### Data brief on point defects in crystals that contain oxygen: maximum atomic spin moment and gap between filled and empty levels

For 8 point defects in crystals that contain oxygen, I give the maximum atomic spin moment and gap between filled and empty levels below. These are calculated values, obtained with r2SCAN as implemented in VASP. All calculations start from structures relaxed with PBE.

| crystal | crystal structure | defect | max. spin moment of an atom (μB) | gap between filled and empty levels (eV) |
|---|---|---|---|---|
| HfO2 | P2_1/c | 12.5% N | 0.516 | 0.900 |
| TaSbO5 | C2/m | Ta vacancy, cell of 27 atoms | 0.897 | 0.000 |
| Sr2VGaO6 | Fm-3m | Ga-on-V antisite, cell of 40 atoms | 0.005 | 0.000 |
| CaV2O6 | C2/m | 16.7% Mo | 0.438 | 0.038 |
| TiSiO4 | Pnc2 | V-doped, cell of 24 atoms | 0.989 | 0.872 |
| YTaO4 | C2/c | Ta vacancy, cell of 23 atoms | 1.031 | 0.107 |
| YBi2ClO4 | P4/mmm | Sn-doped, cell of 32 atoms | 0.411 | 0.865 |
| Li2GeTeO6 | R3 | Te vacancy, cell of 39 atoms | 0.690 | 1.057 |

The maximum atomic spin moment is largest for the Ta vacancy in YTaO4 and smallest for the Ga-on-V antisite in Sr2VGaO6, at 1.031 μB and 0.005 μB respectively. Across this table, knowing the maximum atomic spin moment says little about the gap between filled and empty levels.